Crystals that contain selenium compared by band gap, density and mean nearest-neighbour distance

For 9 crystals that contain selenium, the following table gives the band gap, density and mean nearest-neighbour distance as calculated with B1WC in VASP.

```
crystal      structure  band gap (eV)  density (g/cm³)  mean nearest-neighbour distance (Å)
NaAlSe2          I-42d           3.63            3.373                               2.5074
Mg3ZnTeSe2S       Amm2           1.80            3.703                               2.5112
NaAl2AgSe4         I-4           2.77            4.173                               2.4660
ScCuSe2          I-42d           2.13            4.679                               2.4547
Sn2SeS3           R-3m           1.63            4.823                               2.5794
Sn4TeSeS6          R3m           1.06            4.939                               2.5985
AlAgSe2          I-42d           2.22            5.081                               2.4457
MgAg2GeSe4         I-4           1.52            5.208                               2.4516
InCuSe2          I-42d           0.73            5.822                               2.4546
```

- As a rule of thumb, the density tends to be lower where the band gap is larger. There are exceptions.
- AlAgSe2 goes against this: its band gap is larger than that of Mg3ZnTeSe2S (2.22 eV against 1.80 eV), yet its density is higher (5.081 g/cm³ against 3.703 g/cm³).
- Of all the crystals in the table, NaAlSe2 has the largest band gap at 3.63 eV, while InCuSe2 has the smallest band gap at 0.73 eV.